We calculated the interlayer binding energy and band gap of 9 sheets that contain antimony with rev-vdW-DF2, using Quantum ESPRESSO. The results are given in the table.

| crystal | form | binding energy of the two layers (J/m²) | band gap (eV) |
|---|---|---|---|
| PbSb2Te4 | parallel, Te over a deeper Te | 0.35 | 0.40 |
| GeSb2Se4 | turned 180°, Se over a deeper Se | 0.32 | 0.00 |
| SnBiSbTe4 | turned 180°, Te over a deeper Te | 0.31 | 0.50 |
| Ge2Sb2S5 | parallel, S over a deeper S | 0.30 | 0.48 |
| SnBiSbS4 | turned 180°, S over a deeper S | 0.28 | 0.61 |
| GeBiSbS4 | parallel, S over S | 0.20 | 0.00 |
| GeSb2S4 | parallel, S over S | 0.19 | 0.00 |
| SnSb2Te4 | turned 180°, Te over Te | 0.18 | 0.57 |
| BSb | parallel, Sb over Sb | 0.16 | 0.00 |

The interlayer binding energy shows no clear trend with the band gap. The interlayer binding energy is highest for PbSb2Te4 and lowest for BSb.